Calculated with PBEsol in Quantum ESPRESSO 7.5, the volumes per atom of 11 crystals that contain molybdenum are collected in the table below. Mean atomic masses were derived from the formulas, not obtained from the calculations.

| crystal | volume per atom (Å³) | mean atomic mass (u) |
|---|---|---|
| Ta2W2Mo3 (C2/m) | 15.96 | 145.3 |
| MoAs (NiAs type) | 15.85 | 85.4 |
| WMo (Cmm2) | 15.48 | 139.9 |
| ZnAlRe2Mo2 (Cm) | 14.54 | 109.4 |
| Nb2Mo2P3C (P3m1) | 13.68 | 60.3 |
| WMoSi4 (Cmme) | 13.32 | 65.4 |
| Ba2CoMoO6 (Fm-3m) | 12.79 | 52.6 |
| WMoGeC (P3m1) | 12.77 | 91.1 |
| Co4Ru2WMo (Amm2) | 12.01 | 89.7 |
| Nb7MoN8 (P2/m) | 10.42 | 53.6 |
| Ti2MoN3 (I4/mmm) | 9.48 | 39.0 |

At the top of the volume per atom range sits Ta2W2Mo3 with 15.96 Å³. At the bottom is Ti2MoN3 with 9.48 Å³. Where mean atomic mass is higher, volume per atom is usually larger too. Against the tendency, WMoGeC shows a higher mean atomic mass than Nb2Mo2P3C (91.1 u vs. 60.3 u), while its volume per atom is smaller (12.77 Å³ vs. 13.68 Å³). ZnAlRe2Mo2 and MoAs form a further exception. ZnAlRe2Mo2 has the higher mean atomic mass (109.4 u against 85.4 u), yet its volume per atom (14.54 Å³) is smaller than that of MoAs (15.85 Å³).